Crystals that contain lithium: volume per atom and density of states near the Fermi level

We calculated the volume per atom and density of states near the Fermi level of 12 crystals that contain lithium with PBEsol in GPAW, and the table summarizes the results. The mean atomic mass is included for reference. It is fixed by the formula, not computed.

| crystal | structure | volume per atom (Å³) | DOS within 0.2 eV of the Fermi level (states/eV per atom) | mean atomic mass (u) |
|---|---|---|---|---|
| SrLi2 | cubic Laves | 31.5 | 1.0 | 33.8 |
| Ca2LiTl | Heusler | 27.6 | 0.5 | 72.9 |
| LiLaBi2 | P4/nmm | 27.3 | 0.3 | 141.0 |
| LiMgSn | P6_3/mmc | 21.5 | 0.4 | 50.0 |
| LiMg | R-3m | 20.9 | 0.4 | 15.6 |
| Li5Mg | P-62m | 20.2 | 0.5 | 9.8 |
| Li2AuGe | F-43m | 14.7 | 0.3 | 70.9 |
| LiYCu4 | F-43m | 14.7 | 0.6 | 58.3 |
| LiPt3B | P6/mmm | 14.1 | 0.3 | 120.6 |
| LiB | P6_3/mmc | 10.8 | 0.1 | 8.9 |
| Li2BC2 | I4/mmm | 9.6 | 0.3 | 9.7 |
| LiAgB2C2 | P-3m1 | 8.7 | 0.0 | 26.7 |

The volume per atom ranges from 8.7 Å³ for LiAgB2C2 to 31.5 Å³ for SrLi2. The density of states near the Fermi level and the volume per atom tend to go together in this table: a higher density of states near the Fermi level usually comes with a larger volume per atom.

Compare LiYCu4 with LiLaBi2. Although LiYCu4 has the higher density of states near the Fermi level (0.6 states/eV per atom versus 0.3 states/eV per atom), its volume per atom of 14.7 Å³ is smaller than the 27.3 Å³ of LiLaBi2. The 4 crystals that contain boron have a mean volume per atom of 10.8 Å³, compared with 22.3 Å³ for the others.